# Computed density and mean nearest-neighbour distance for crystals of space group Pm-3m

Below are density and mean nearest-neighbour distance for 8 crystals of space group Pm-3m. All numbers come from our own MS2 calculations in VASP.

```
crystal  density (g/cm³)  mean nearest-neighbour distance (Å)
Ge4TeS3             5.00                                 2.77
Hf4CN3             13.77                                 2.26
La3AlB              5.16                                 2.85
NbSe                6.74                                 2.51
NbO                 7.11                                 2.12
Sc3SnB              4.36                                 2.52
Sr3PbO              5.82                                 2.80
Sn                  7.13                                 3.02
```

For this set, knowing the mean nearest-neighbour distance tells us little about the density.